## Crystals that contain aluminium: transverse speed of sound, elastic constant C44, elastic constant C12 and Poisson's ratio

The table below gives calculated values of the transverse speed of sound, elastic constant C44, elastic constant C12 and Poisson's ratio for 7 crystals that contain aluminium. All calculations used MACE-MPA-0+D3(BJ) as implemented in MACE 0.3.16.

```
crystal            transverse speed of sound (km/s)  C44 (GPa)  C12 (GPa)  Poisson's ratio
LaScAl2O6 (R3)                                4.521       94.6     135.79           0.2555
Al4As3PO16 (I-4)                              2.650       17.1       1.44           0.1450
Sc2AlGaO6 (R-3)                               4.271       72.5     165.63           0.2686
Sc2Al2InN5 (R3m)                              5.029      125.5     149.92           0.2488
Lu2ScAlO6 (P-6m2)                             3.305      108.1     136.85           0.3023
YScAl2O6 (P-3m1)                              4.565      140.4     130.77           0.2902
ScAlGa2N4 (P-42m)                             4.070      118.8     144.19           0.3003
```

There is a clear tendency for the transverse speed of sound to be higher in crystals whose elastic constant C44 is higher. One departure from this trend involves Lu2ScAlO6 and Sc2AlGaO6: although the elastic constant C44 of Lu2ScAlO6 is higher (108.1 GPa versus 72.5 GPa), its transverse speed of sound, 3.305 km/s, is lower than that of Sc2AlGaO6, 4.271 km/s. The transverse speed of sound ranges from 2.650 km/s for Al4As3PO16 to 5.029 km/s for Sc2Al2InN5.